This table holds the Fermi velocity and density of states near the Fermi level of 11 crystals of the NiAs type. The numbers come from PBE calculations run in Elk. The column with mean atomic mass is not a result of the calculations. It follows directly from the formula.

```
crystal,mean atomic mass (u),mean Fermi velocity (×10⁵ m/s),DOS within 0.2 eV of the Fermi level (states/eV per atom)
InBi,161.9,7.749,0.63
PtSi,111.6,8.545,0.37
WN,98.9,7.959,0.41
RhGe,87.8,7.524,0.37
ZrAs,83.1,4.162,0.61
InP,72.9,6.526,0.37
FeSe,67.4,2.798,1.09
CoAs,66.9,4.482,0.67
NiAs,66.8,5.227,0.60
MoN,55.0,6.762,0.48
NiS,45.4,3.308,0.67
```

As a rule, a higher density of states near the Fermi level comes with a lower Fermi velocity. There may be exceptions. The trend is not strict. For InBi the density of states near the Fermi level is 0.63 states/eV per atom, for InP it is 0.37 states/eV per atom. So InBi has the higher density of states near the Fermi level. But the Fermi velocity of InBi (7.749 ×10⁵ m/s) is higher than that of InP (6.526 ×10⁵ m/s). PtSi has the highest Fermi velocity in the table, with 8.545 ×10⁵ m/s. FeSe has the lowest Fermi velocity, with 2.798 ×10⁵ m/s. 3 crystals in the table contain arsenic. Their mean Fermi velocity is 4.624 ×10⁵ m/s. For the others, the mean is 6.396 ×10⁵ m/s.